The table below lists the band gaps of 9 crystals that contain lead, as calculated with PBEsol in CP2K. The structures used here were obtained beforehand by relaxation with r2SCAN. The mean atomic mass is included for reference. It is obtained from the formula, not from the calculations.

| crystal | band gap (eV) | mean atomic mass (u) |
|---|---|---|
| Li2SnPbO4 (P-6m2) | 0.00 | 50.47 |
| LiGaPb2O6 (P-31m) | 0.00 | 58.71 |
| Na2SnPbO4 (P-6m2) | 0.00 | 54.49 |
| TiSnPb2O6 (P4/mmm) | 1.64 | 67.70 |
| HfAl2PbO6 (P4/mmm) | 2.04 | 53.56 |
| ZrSnPb2O6 (P4/mmm) | 2.24 | 72.03 |
| HfSnPb2O6 (P4/mmm) | 2.31 | 80.76 |
| ZrHfPb2O6 (Fm-3m) | 2.33 | 78.01 |
| BaSrZrPbO6 (F-43m) | 2.48 | 61.94 |

Along TiSnPb2O6 1.64 eV, ZrSnPb2O6 2.24 eV, HfSnPb2O6 2.31 eV, where only one element moves down its group, each step is accompanied by a rise in the band gap. For most entries, a larger band gap is accompanied by a higher mean atomic mass. HfAl2PbO6 and LiGaPb2O6 run against this tendency. Although HfAl2PbO6 has the larger band gap (2.04 eV, compared with 0.00 eV for LiGaPb2O6), its mean atomic mass of 53.56 u is lower than the 58.71 u of LiGaPb2O6. Similarly, the tendency is not reproduced in the comparison of BaSrZrPbO6 with ZrSnPb2O6. Of the two, BaSrZrPbO6 has the larger band gap (2.48 eV, compared with 2.24 eV for ZrSnPb2O6), while its mean atomic mass (61.94 u) is lower than that of ZrSnPb2O6 (72.03 u). The 3 crystals that contain zirconium have a mean band gap of 2.35 eV, the others one of 1.00 eV.